This table collects 8 crystals that contain phosphorus. Their density and volume per atom were calculated with GPAW at the r2SCAN level. Unlike the other columns, the mean atomic mass is worked out from the formula alone.

```
crystal,structure,density (g/cm³),mean atomic mass (u),volume per atom (Å³)
WP2,P6_3/mmc,8.2,81.9,16.640
B4BiAsP2,Pmm2,5.8,48.6,14.040
AlGa2P2N,Imm2,4.0,40.4,16.883
Al6Ga2As7P,Cm,3.9,53.5,22.629
Al4SbAs2P,Amm2,3.6,51.3,23.845
Al4GaInP6,P3m1,3.1,39.9,21.378
Al4SbP3,P-43m,3.0,40.3,22.561
KP2,cubic Laves,2.8,33.7,20.099
```

The highest density in this set belongs to WP2 (8.2 g/cm³). The lowest belongs to KP2 (2.8 g/cm³). Crystals with a higher density tend to have a higher mean atomic mass as well, though not in every case. The trend does not hold for B4BiAsP2 and Al6Ga2As7P. B4BiAsP2 has a higher density than Al6Ga2As7P (5.8 g/cm³ and 3.9 g/cm³). Its mean atomic mass of 48.6 u is still lower than the 53.5 u of Al6Ga2As7P. Even with heavier atoms, Al6Ga2As7P is less dense than B4BiAsP2, since its volume per atom of 22.629 Å³ is larger than the 14.040 Å³ of B4BiAsP2. The same happens with AlGa2P2N and Al4SbAs2P. Although AlGa2P2N has a higher density than Al4SbAs2P (4.0 g/cm³ versus 3.6 g/cm³), its mean atomic mass of 40.4 u is lower than that of Al4SbAs2P, which is 51.3 u. The atoms in Al4SbAs2P take up 23.845 Å³ each and those in AlGa2P2N take up 16.883 Å³. That difference is what makes Al4SbAs2P less dense, even with its heavier atoms.